Properties of crystals of three elements: density and mean nearest-neighbour distance

In the following table, 11 crystals of three elements are compared by their density and mean nearest-neighbour distance, as calculated with r2SCAN in VASP. As a quantity determined by the formula, the mean atomic mass is not among the calculated results.

| crystal | structure | density (g/cm³) | mean nearest-neighbour distance (Å) | mean atomic mass (u) |
|---|---|---|---|---|
| Hg2TeSe | R3m | 7.737 | 2.7225 | 151.94 |
| ZrPt6Si6 | P6/mmm | 11.743 | 2.4956 | 110.02 |
| La2InCu2 | P4/mbm | 7.107 | 2.8641 | 103.95 |
| CeHf3Si4 | Pm | 8.909 | 2.6133 | 98.49 |
| LiBiS2 | R-3m | 5.435 | 2.7537 | 70.01 |
| InCuO | P4_322 | 5.941 | 1.9987 | 64.79 |
| In3Cu5O4 | Cm | 6.348 | 1.9235 | 60.52 |
| ScTlF4 | P4/mmm | 5.047 | 2.1877 | 54.22 |
| Si8Ge7C | Amm2 | 3.939 | 2.2705 | 46.57 |
| NaCaO2 | P4/mmm | 2.930 | 2.3651 | 23.77 |
| MgBe3O4 | I-42m | 3.010 | 1.6963 | 14.42 |

Values of the mean nearest-neighbour distance extend from 2.8641 Å in the case of La2InCu2 to 1.6963 Å in the case of MgBe3O4. A larger mean nearest-neighbour distance tends to go with a higher mean atomic mass, although the relation is not strict. The tendency does not hold for LiBiS2 and ZrPt6Si6: LiBiS2 has the larger mean nearest-neighbour distance of the two, 2.7537 Å against 2.4956 Å, but its mean atomic mass, 70.01 u, is lower than that of ZrPt6Si6, 110.02 u. NaCaO2 likewise departs from the trend. Its mean nearest-neighbour distance (2.3651 Å) is larger than that of InCuO (1.9987 Å), while its mean atomic mass, at 23.77 u, is lower than the 64.79 u of InCuO. With almost equal mean nearest-neighbour distance values of 2.7225 Å and 2.7537 Å, Hg2TeSe and LiBiS2 nevertheless show distinctly different mean atomic mass values, 151.94 u and 70.01 u.